## Computed band gaps of crystals that contain oxygen

revPBE+D3 calculations with SIESTA were performed for 8 crystals that contain oxygen, and the resulting band gaps are given in the table. All calculations were carried out on structures previously relaxed with PBEsol. The mean atomic mass is not a calculated result but follows directly from the chemical formula.

```
crystal            band gap (eV)  mean atomic mass (u)
AlIn2Cu3O6 (C2/m)           0.80                    45
AlInCdO4 (R3m)              1.11                    45
GeO2 (rutile)               1.39                    35
InGaZnO4 (R3m)              1.46                    45
AlCuO2 (R-3m)               1.99                    31
BaAl2B2O7 (R32)             5.01                    27
MgAl2O4 (spinel)            5.32                    20
Si2N2O (Cmc2_1)             5.35                    20
```

The upper end of the band gap range is occupied by Si2N2O (5.35 eV) and the lower end by AlIn2Cu3O6 (0.80 eV). Crystals with a higher mean atomic mass tend to show a smaller band gap. One counterexample is found in InGaZnO4, whose mean atomic mass is higher than that of GeO2 (45 u against 35 u) while its band gap is larger (1.46 eV against 1.39 eV). The mean band gap is 1.12 eV for the 3 members that contain indium and 3.81 eV for the remainder of the set.